### Computed band gap, density, formation energy and mean nearest-neighbour distance for crystals that contain gallium

This table covers 15 crystals that contain gallium. For each it gives band gap, density, formation energy and mean nearest-neighbour distance, as calculated with PBEsol using VASP.

```json
[
  {"crystal": "VGaS4 (Cmmm)", "band gap (eV)": 0.000, "density (g/cm³)": 3.763, "formation energy (eV/atom)": -0.52, "mean nearest-neighbour distance (Å)": 2.32},
  {"crystal": "AlGa3AsN3 (Pm)", "band gap (eV)": 0.000, "density (g/cm³)": 5.410, "formation energy (eV/atom)": -0.45, "mean nearest-neighbour distance (Å)": 2.00},
  {"crystal": "MgGaP2C2 (Pmm2)", "band gap (eV)": 0.000, "density (g/cm³)": 2.925, "formation energy (eV/atom)": 0.23, "mean nearest-neighbour distance (Å)": 1.92},
  {"crystal": "Ga5Sb2AsN2 (C2)", "band gap (eV)": 0.000, "density (g/cm³)": 6.061, "formation energy (eV/atom)": -0.12, "mean nearest-neighbour distance (Å)": 2.16},
  {"crystal": "Ga3InAs2N2 (Pm)", "band gap (eV)": 0.000, "density (g/cm³)": 5.987, "formation energy (eV/atom)": -0.14, "mean nearest-neighbour distance (Å)": 2.13},
  {"crystal": "La3GaBr3 (Pm-3m)", "band gap (eV)": 0.000, "density (g/cm³)": 5.475, "formation energy (eV/atom)": -1.51, "mean nearest-neighbour distance (Å)": 3.02},
  {"crystal": "Ga4InSb2P3 (Cm)", "band gap (eV)": 0.316, "density (g/cm³)": 5.007, "formation energy (eV/atom)": -0.21, "mean nearest-neighbour distance (Å)": 2.44},
  {"crystal": "Ga2SeS2 (Imm2)", "band gap (eV)": 0.567, "density (g/cm³)": 4.238, "formation energy (eV/atom)": -0.63, "mean nearest-neighbour distance (Å)": 2.32},
  {"crystal": "Al4Ga2As5P (P3m1)", "band gap (eV)": 0.992, "density (g/cm³)": 4.031, "formation energy (eV/atom)": -0.40, "mean nearest-neighbour distance (Å)": 2.43},
  {"crystal": "Ga2HgS4 (Aem2)", "band gap (eV)": 1.021, "density (g/cm³)": 5.021, "formation energy (eV/atom)": -0.55, "mean nearest-neighbour distance (Å)": 2.30},
  {"crystal": "MgZnGa2In2O8 (Pm)", "band gap (eV)": 1.529, "density (g/cm³)": 5.948, "formation energy (eV/atom)": -1.92, "mean nearest-neighbour distance (Å)": 1.99},
  {"crystal": "YAlGaN3 (Cc)", "band gap (eV)": 2.315, "density (g/cm³)": 4.952, "formation energy (eV/atom)": -1.23, "mean nearest-neighbour distance (Å)": 1.96},
  {"crystal": "AlGa2N3 (R3)", "band gap (eV)": 2.569, "density (g/cm³)": 5.214, "formation energy (eV/atom)": -0.92, "mean nearest-neighbour distance (Å)": 1.91},
  {"crystal": "AlGaBi2O6 (R3)", "band gap (eV)": 2.914, "density (g/cm³)": 8.807, "formation energy (eV/atom)": -1.91, "mean nearest-neighbour distance (Å)": 1.99},
  {"crystal": "ZnAlGaO4 (Imma)", "band gap (eV)": 3.139, "density (g/cm³)": 5.394, "formation energy (eV/atom)": -2.31, "mean nearest-neighbour distance (Å)": 1.94}
]
```

For formation energy, MgZnGa2In2O8 and AlGaBi2O6 are close, at −1.92 eV/atom and −1.91 eV/atom. For band gap they are far apart, at 1.529 eV and 2.914 eV. In general, the higher the formation energy, the smaller the band gap. Al4Ga2As5P and La3GaBr3 go against this. The formation energy of Al4Ga2As5P is higher, −0.40 eV/atom against −1.51 eV/atom. Yet its band gap is larger, 0.992 eV against 0.000 eV. Ga4InSb2P3 and VGaS4 likewise do not follow the tendency. With −0.21 eV/atom, the formation energy of Ga4InSb2P3 is higher than the −0.52 eV/atom of VGaS4. Its band gap of 0.316 eV is nonetheless larger than 0.000 eV. Averaged over the 3 crystals that contain oxygen, the band gap is 2.527 eV. For the others it is 0.648 eV.